For 8 crystals of space group I4/mmm that contain carbon we tabulate the lattice parameters a. These are computed results, obtained with r2SCAN+D3(BJ) using VASP. Unlike the other columns, the mean atomic mass is fixed by the formula and was not computed.

| crystal | mean atomic mass (u) | a (Å) |
|---|---|---|
| Ti2CS2 | 34.4 | 4.05 |
| Zr2CS2 | 51.7 | 4.39 |
| Sn2CS2 | 62.7 | 4.78 |
| Ca4CI4 | 75.5 | 5.38 |
| Hf2CO2 | 80.2 | 4.12 |
| Hf2CS2 | 86.6 | 4.32 |
| Hf2Se2C | 105.4 | 4.37 |
| Hf2Te2C | 124.8 | 4.42 |

The lattice parameter a and the mean atomic mass show no obvious connection across these crystals. The series Ti2CS2 4.05 Å, Zr2CS2 4.39 Å, Hf2CS2 4.32 Å replaces one element by the next one down its group, and the lattice parameter a goes up at some steps and down at others. The largest lattice parameter a in the table belongs to Ca4CI4, at 5.38 Å, and the smallest to Ti2CS2, at 4.05 Å.